Table of maximum shift of a host atom, outward shift of the neighbours and gap between filled and empty levels for tin vacancies in crystals that contain sulfur

For 7 tin vacancies in crystals that contain sulfur I computed maximum shift of a host atom, outward shift of the neighbours and gap between filled and empty levels at the LDA level in CP2K. The table gives the values.

```
crystal     crystal structure                                               defect  max. shift of a host atom (Å)  mean outward shift of neighbours (Å)  gap between filled and empty levels (eV)
SnS2                   P6_3mc                         Sn vacancy, cell of 23 atoms                           1.07                                   0.0                                      0.65
Sn3Se2S                 P-3m1          Sn vacancy (next to 6 Se), cell of 23 atoms                           0.11                                   0.0                                      0.00
TiSnS4                   P3m1                         Sn vacancy, cell of 23 atoms                           1.06                                  −0.1                                      0.33
ZrSnSe2S2                P3m1                         Sn vacancy, cell of 23 atoms                           1.07                                  −0.1                                      0.37
Ge3Sn3Te5S                 P1          Sn vacancy (next to 6 Te), cell of 23 atoms                           0.42                                  −0.1                                      0.00
Cu2ZnSnS4                 I-4                         Sn vacancy, cell of 31 atoms                           0.17                                  −0.1                                      0.00
Sn2SeS3                  Imm2  Sn vacancy (next to 4 S and 2 Se), cell of 23 atoms                           1.32                                   0.0                                      0.29
```

The largest maximum shift of a host atom in the table belongs to the Sn vacancy in Sn2SeS3 (1.32 Å), the smallest to the Sn vacancy in Sn3Se2S (0.11 Å). In most cases I see a larger gap between filled and empty levels go along with a larger maximum shift of a host atom.

This does not hold for the Sn vacancy in Sn2SeS3 and the Sn vacancy in SnS2. Although the Sn vacancy in Sn2SeS3 has the larger maximum shift of a host atom (1.32 Å against 1.07 Å), its gap between filled and empty levels of 0.29 eV is smaller than that of the Sn vacancy in SnS2, 0.65 eV. The Sn vacancy in SnS2 and the Sn vacancy in TiSnS4 have nearly the same maximum shift of a host atom (1.07 Å and 1.06 Å), but clearly different gaps between filled and empty levels: 0.65 eV and 0.33 eV.